## Maximum atomic spin moment and surface energy in films with (001) faces

We use GPAW to calculate, with PBEsol, the maximum atomic spin moment and surface energy of 12 films with (001) faces. The table collects the results.

```
crystal       crystal structure    film  max. spin moment of an atom (μB)  surface energy (J/m²)
CoNi(001)                  Pmmn  12.8 Å                              1.90                   3.50
Fe(001)                     bcc   4.2 Å                              2.84                   2.98
FeCo(001)                  P2/c   3.4 Å                              2.79                   2.84
CoNi4(001)                 C2/m  15.7 Å                              1.73                   2.76
Fe2MoB4(001)               Immm  12.5 Å                              1.61                   2.74
MnSi(001)                 P2_13  11.2 Å                              2.62                   2.46
CoCu(001)                  Pmmn   5.0 Å                              1.57                   2.09
CoRuSi2(001)               P2_1   9.2 Å                              0.00                   2.08
CoCu3(001)                 C2/c   3.5 Å                              1.73                   2.05
CrO2(001)              P4_2/mnm   5.8 Å                              2.51                   1.43
VF2(001)                 rutile   4.9 Å                              2.63                   1.23
CrSb2(001)                 Pnnm   6.3 Å                              3.19                   0.97
```

Here the maximum atomic spin moment gives no clear guide to the surface energy. Splitting the table, we find a mean maximum atomic spin moment of 1.62 μB among the 6 crystals that contain cobalt and 2.57 μB among the remaining ones.